Computed density, formation energy and mean nearest-neighbour distance for crystals of space group Cmm2 that contain oxygen

Values for density, formation energy and mean nearest-neighbour distance of 17 crystals of space group Cmm2 that contain oxygen come from MACE-MPA-0 calculations run in MACE. The mean atomic mass needs no calculation, just the formula.

\begin{tabular}{lrrrr}
\hline
crystal & density (g/cm³) & formation energy (eV/atom) & mean nearest-neighbour distance (Å) & mean atomic mass (u) \\
\hline
YScSi3N4O3 & 3.84 & -2.113 & 1.7866 & 26.8 \\
Ba2CaTi3O9 & 5.08 & -3.229 & 2.0502 & 40.2 \\
Zr2TiGeO8 & 5.09 & -2.927 & 1.9726 & 35.9 \\
Ti2GeSnO8 & 5.27 & -2.450 & 1.9460 & 34.6 \\
Cu2Ag2SO & 5.58 & -0.227 & 1.9911 & 65.1 \\
Zr2GeSnO8 & 5.68 & -2.572 & 2.0063 & 41.8 \\
Ti2Sn3O10 & 5.74 & -2.341 & 2.0005 & 40.8 \\
Zr2HfTiO8 & 5.94 & -3.441 & 2.0372 & 44.7 \\
Mg2BiSb3O12 & 6.26 & -1.803 & 2.0195 & 45.3 \\
Hf2TiNbO8 & 7.10 & -3.291 & 2.0176 & 52.1 \\
ZrTi2Pb3O9 & 7.12 & -2.511 & 2.0216 & 63.5 \\
Hf2TiSiO8 & 7.12 & -3.259 & 1.9037 & 46.7 \\
Hf2NbSiO8 & 7.39 & -3.111 & 1.9209 & 50.5 \\
Hf2GeSnO8 & 7.87 & -2.696 & 1.9937 & 56.4 \\
ZrNb2Pb3O9 & 7.88 & -2.238 & 2.1097 & 69.5 \\
NbIr2RuO8 & 8.58 & -1.410 & 2.0011 & 58.9 \\
ZrHf4Pb5O15 & 9.40 & -2.698 & 2.1506 & 83.2 \\
\hline
\end{tabular}

The mean atomic mass and the density tend to move together: higher mean atomic mass, higher density. Cu2Ag2SO breaks the pattern relative to Hf2TiSiO8, with a higher mean atomic mass (65.1 u vs 46.7 u) but a lower density (5.58 g/cm³ vs 7.12 g/cm³). Cu2Ag2SO is less dense than Hf2TiSiO8 even though its atoms are heavier, because they take up more room: 19.371 Å³ per atom against 10.895 Å³. Density is mean atomic mass over volume per atom, so the larger volume outweighs the extra mass. Some of these crystals exist only on paper, and calculations of this kind can't show which of them can be made.